# Computed surface energy and mean nearest-neighbour distance for a set of films with (111) faces

The table holds surface energy and mean nearest-neighbour distance for 6 films with (111) faces. The values come from PET-OMAD-S calculations run in UPET 0.3.1.

| crystal | crystal structure | film | surface energy (J/m²) | mean nearest-neighbour distance (Å) |
|---|---|---|---|---|
| V(111) | bcc | 3.4 Å | 2.75 | 2.2689 |
| Pt(111) | fcc | 9.0 Å | 1.60 | 2.7589 |
| Al2Pd(111) | antifluorite | 6.9 Å | 1.14 | 2.4806 |
| ZnAg3(111) | Cu3Au type | 9.2 Å | 1.00 | 2.8006 |
| Au(111) | fcc | 4.7 Å | 0.94 | 2.8826 |
| Mg3Sn(111) | Cu3Au type | 12.8 Å | 0.56 | 3.1165 |

As a rule, a higher surface energy goes with a smaller mean nearest-neighbour distance, though not in every case. Compare Pt(111) with Al2Pd(111): surface energy 1.60 J/m² against 1.14 J/m², mean nearest-neighbour distance 2.7589 Å against 2.4806 Å. The surface energy of Pt(111) is higher, yet its mean nearest-neighbour distance is larger. The highest surface energy in the table belongs to V(111) (2.75 J/m²), the lowest to Mg3Sn(111) (0.56 J/m²).